Crystals that contain tin: shear modulus and minimum optical phonon frequency

We look at the shear modulus and minimum optical phonon frequency of 15 crystals that contain tin. The numbers are calculated, not measured. The method is SevenNet-0, and the program is SevenNet.

```
crystal    structure  shear modulus (GPa)  min. optical phonon at Γ (cm⁻¹)
ZrGeSn2O8       Cmm2                89.13                           109.64
SnO2          rutile                77.36                           109.41
Ba2NbSnO6     P4/mmm                71.56                            76.71
Si3GeSnC3        R3m                57.13                            66.70
BaZr2SnO6       Pmm2                55.91                            58.05
GaInSn2O6         R3                45.38                            78.24
Zn4SiSnO8        I-4                31.08                            78.60
BaAl2SnO6     P4/mmm                29.20                           −80.48
Ca3SnSe        Pm-3m                23.20                            18.32
NiCuSn2         Pnnm                18.22                            33.45
Ni3Sn2Bi2         Cm                18.18                            58.91
CdSnF4          R-3m                15.95                            34.83
CuAuSn2        P-3m1                14.58                            56.97
Ge4Sn3Pb        Amm2                10.31                            29.10
AuPtSn8         C222                 8.61                            21.45
```

The range of the minimum optical phonon frequency runs from −80.48 cm⁻¹ for BaAl2SnO6 to 109.64 cm⁻¹ for ZrGeSn2O8. A higher minimum optical phonon frequency usually means a higher shear modulus in this table. The link is a tendency, not an exact one. One exception is CuAuSn2 against BaAl2SnO6. CuAuSn2 has the higher minimum optical phonon frequency (56.97 cm⁻¹ against −80.48 cm⁻¹). Yet its shear modulus is lower: 14.58 GPa against 29.20 GPa. Zn4SiSnO8 and Si3GeSnC3 give another counterexample. Here Zn4SiSnO8 has a higher minimum optical phonon frequency than Si3GeSnC3, at 78.60 cm⁻¹ versus 66.70 cm⁻¹. But the shear modulus of Zn4SiSnO8 is lower, at 31.08 GPa versus 57.13 GPa. The minimum optical phonon frequency of BaZr2SnO6 is 58.05 cm⁻¹, and that of Ni3Sn2Bi2 is 58.91 cm⁻¹. These are close. The shear modulus is not: 55.91 GPa for BaZr2SnO6, 18.18 GPa for Ni3Sn2Bi2. A phonon frequency below zero appears in this table. This sign denotes an imaginary frequency. So the structure is not stable in this form.